The table lists 12 crystals that contain tungsten together with their density of states near the Fermi level and volume per atom, calculated with LDA in VASP 6.6.1.

```
crystal    structure  DOS within 0.2 eV of the Fermi level (states/eV per atom)  volume per atom (Å³)
NbWB2           Amm2                                                      0.365                 10.55
TaWS4          P-6m2                                                      0.383                 17.80
Zr2HfWSi4         Pm                                                      0.497                 15.94
Ir3Ru3W2       P-6m2                                                      0.497                 13.92
NbWCN             Pm                                                      0.503                 11.23
W2C            P-31m                                                      0.549                 12.22
TaWN            P3m1                                                      0.558                 12.35
WAs2          I4/mmm                                                      0.639                 17.38
PtW             Pmma                                                      0.649                 14.83
AlCoW         P3_112                                                      0.705                 12.95
TiW           P2_1/m                                                      1.183                 15.37
NbNiWMo        F-43m                                                      1.222                 14.60
```

The volume per atom gives no reliable indication of the density of states near the Fermi level in this set. With respect to the density of states near the Fermi level, the extremes are NbNiWMo at 1.222 states/eV per atom and NbWB2 at 0.365 states/eV per atom.